Values of maximum gap near the Fermi level and maximum shift of a host atom for 6 hydrogen interstitials in crystals that contain sulfur are given below. They were calculated with VASP at the r2SCAN level.

```
crystal,crystal structure,defect,max. gap near the Fermi level (eV),max. shift of a host atom (Å)
Cd4Hg2SeS5,P3m1,"H interstitial, cell of 37 atoms",0.404,0.81
ReSeS,F-43m,"H interstitial, cell of 25 atoms",0.435,0.14
ZrSnS4,Imma,"H interstitial, cell of 25 atoms",0.713,0.19
HfSnS4,Imma,"H interstitial, cell of 25 atoms",0.759,0.20
Ga2HgS4,I-4,"H interstitial, cell of 36 atoms",2.043,0.43
NaHS,P2_1/m,"H interstitial, cell of 37 atoms",2.152,0.36
```

No clear link between the maximum gap near the Fermi level and the maximum shift of a host atom is seen here. The largest maximum shift of a host atom is found for the H interstitial in Cd4Hg2SeS5, with 0.81 Å. The smallest is found for the H interstitial in ReSeS, with 0.14 Å.